## Crystals that contain iodine: band gap and maximum zone-centre phonon frequency without LO shift

Each row of the table belongs to one of 6 crystals that contain iodine and shows its band gap and maximum zone-centre phonon frequency without LO shift, as VASP calculates them with rVV10.

```
crystal                    band gap (eV)  max. phonon at Γ, no LO shift (cm⁻¹)
Pb3I5Br (P3m1)                      1.95                                 125.4
PbI2 (R-3m)                         1.98                                 122.4
CoI2 (CdI2 type)                    0.00                                 137.3
TlPbI3 (cubic perovskite)           1.28                                  97.9
BaI2 (R-3m)                         3.11                                 111.2
BaIBr (half-Heusler)                3.72                                  96.1
```

The maximum zone-centre phonon frequency without LO shift ranges from 96.1 cm⁻¹ for BaIBr to 137.3 cm⁻¹ for CoI2. Crystals with a larger band gap mostly have a lower maximum zone-centre phonon frequency without LO shift. PbI2 runs against this tendency: its band gap is larger than that of TlPbI3 (1.98 eV against 1.28 eV), yet its maximum zone-centre phonon frequency without LO shift is higher (122.4 cm⁻¹ against 97.9 cm⁻¹).